### Overview of transverse speed of sound, elastic constant C44 and mean nearest-neighbour distance in crystals that contain hafnium

Each of the 8 crystals that contain hafnium in the table was calculated with MACE-MPA-0 in MACE 0.3.16, and the columns give the resulting transverse speed of sound, elastic constant C44 and mean nearest-neighbour distance.

| crystal | structure | transverse speed of sound (km/s) | C44 (GPa) | mean nearest-neighbour distance (Å) |
|---|---|---|---|---|
| ZrHfCrN3 | I4mm | 3.342 | 72.15 | 2.123 |
| La4Zr2HfO12 | R-3 | 3.137 | 72.91 | 2.156 |
| LaHf2AgO6 | P4/mmm | 3.008 | 63.84 | 2.212 |
| BaSr2Hf3O9 | P4/mmm | 3.586 | 85.12 | 2.244 |
| HfTa3C4 | Pm-3m | 4.055 | 203.59 | 2.254 |
| Hf3NbC4 | Pm-3m | 4.222 | 187.84 | 2.307 |
| Hf2BO | R-3m | 2.637 | 88.08 | 2.343 |
| HfTaAlC | P-6m2 | 3.009 | 103.18 | 2.390 |

Most crystals with a larger mean nearest-neighbour distance also show a higher elastic constant C44, although the pattern is not strict. Against this tendency, Hf2BO combines a larger mean nearest-neighbour distance than HfTa3C4 (2.343 Å against 2.254 Å) with an elastic constant C44 that is lower (88.08 GPa against 203.59 GPa). The largest mean nearest-neighbour distance in the table belongs to HfTaAlC (2.390 Å), the smallest to ZrHfCrN3 (2.123 Å).